For 6 crystals that contain selenium we calculated the elastic constant C13 and bulk modulus with SevenNet-l3i5, using SevenNet, and the results are collected in the following table. Unlike the other columns, the mean atomic mass is not calculated here but taken from the formula.

```
crystal,structure,C13 (GPa),bulk modulus (GPa),mean atomic mass (u)
Nd2Ti2SeO5,P4/mmm,60.7,130.5,54.3
BaPt2Se3,P4_12_12,37.4,45.9,127.4
SnPbSeO2,P4/mmm,32.3,80.8,87.4
Mg3Te2Se,P6_3mc,23.1,35.4,67.8
Mo4SeS7,R3m,60.2,67.2,57.3
Al4SeCN2,I-42m,120.0,135.4,28.4
```

Of the crystals in the table, Al4SeCN2 has the highest elastic constant C13, at 120.0 GPa, and Mg3Te2Se has the lowest elastic constant C13, at 23.1 GPa. Crystals with a higher elastic constant C13 mostly have a higher bulk modulus as well. BaPt2Se3 and SnPbSeO2 go against this. Although BaPt2Se3 has the higher elastic constant C13 of the two, 37.4 GPa against 32.3 GPa, its bulk modulus is lower, 45.9 GPa against 80.8 GPa. With elastic constants C13 of 60.7 GPa and 60.2 GPa, Nd2Ti2SeO5 and Mo4SeS7 are nearly alike in this respect, yet the bulk modulus of Nd2Ti2SeO5 is 130.5 GPa and that of Mo4SeS7 is 67.2 GPa.